For 11 point defects in crystals that contain silicon, the change in volume per atom, density of states near the Fermi level and distance to the site's neighbours given below were calculated with PBEsol, using GPAW 26.7.0.

| crystal | crystal structure | defect | change in volume (%) | DOS within 0.4 eV of the Fermi level (states/eV per atom) | mean distance to neighbours (Å) |
|---|---|---|---|---|---|
| TiCoSi | P-62m | 16.7% As | 0.858 | 0.76 | 2.44 |
| Hf3Si2 | P4/mbm | 16.7% Zr | 0.457 | 0.67 | 2.76 |
| TiSi | Cmmm | In-doped, +0.8% biaxial strain in the (010) plane, cell of 32 atoms | 1.529 | 0.62 | 2.81 |
| CoNi3Si2 | Pmc2_1 | Sb-doped, cell of 24 atoms | 3.541 | 0.52 | 2.51 |
| CoRuSi2 | P4/mmm | As-doped, cell of 32 atoms | 1.093 | 0.47 | 2.70 |
| CsLaSi4 | C222_1 | 25% K | -1.498 | 0.31 | 3.67 |
| WSiGe | I4mm | Zn-doped, cell of 27 atoms | 0.386 | 0.25 | 2.68 |
| NbSi3C4 | P3m1 | Ta-doped, cell of 32 atoms | -0.024 | 0.25 | 2.08 |
| Si7Ge | R3 | Ga-doped, cell of 32 atoms | 0.000 | 0.14 | 2.44 |
| Si2GeC | Pmn2_1 | Al-doped, cell of 32 atoms | -2.073 | 0.14 | 1.96 |
| SiGe2Sn | R3m | Ga-doped, cell of 28 atoms | -1.802 | 0.12 | 2.44 |

In general, the density of states near the Fermi level is higher where the change in volume per atom is larger. Although Sb-doped CoNi3Si2 has a larger change in volume per atom than TiCoSi with 16.7% As (3.541 % and 0.858 %), its density of states near the Fermi level of 0.52 states/eV per atom is lower than the 0.76 states/eV per atom of TiCoSi with 16.7% As. The mean density of states near the Fermi level is 0.16 states/eV per atom for the 4 crystals that contain germanium and 0.51 states/eV per atom for the rest. The density of states near the Fermi level ranges from 0.12 states/eV per atom for Ga-doped SiGe2Sn to 0.76 states/eV per atom for TiCoSi with 16.7% As.